The table lists the Young's modulus, lattice parameter a and transverse speed of sound of 12 crystals with the cubic Laves structure, calculated with PET-OMAD-S in UPET.

```
crystal,Young's modulus (GPa),a (Å),transverse speed of sound (km/s)
KSb2,45,9.04,1.8
ScAl2,145,7.53,4.4
Cu2Au,117,6.80,1.8
InPt2,99,7.50,1.5
MgCu2,115,6.93,2.7
CsSb2,51,9.24,1.8
ZrMo2,110,7.53,2.1
LuRh2,175,7.38,2.3
CaAl2,89,7.95,3.8
Au2Bi,71,7.94,1.3
ScNi2,181,6.81,3.2
LuAl2,142,7.67,2.9
```

- As a tendency, Young's modulus and lattice parameter a move in opposite directions across these crystals.
- Against this tendency, ScAl2 combines a higher Young's modulus than MgCu2 (145 GPa against 115 GPa) with a lattice parameter a that is larger (7.53 Å against 6.93 Å).
- The lattice parameter a ranges from 6.80 Å for Cu2Au to 9.24 Å for CsSb2.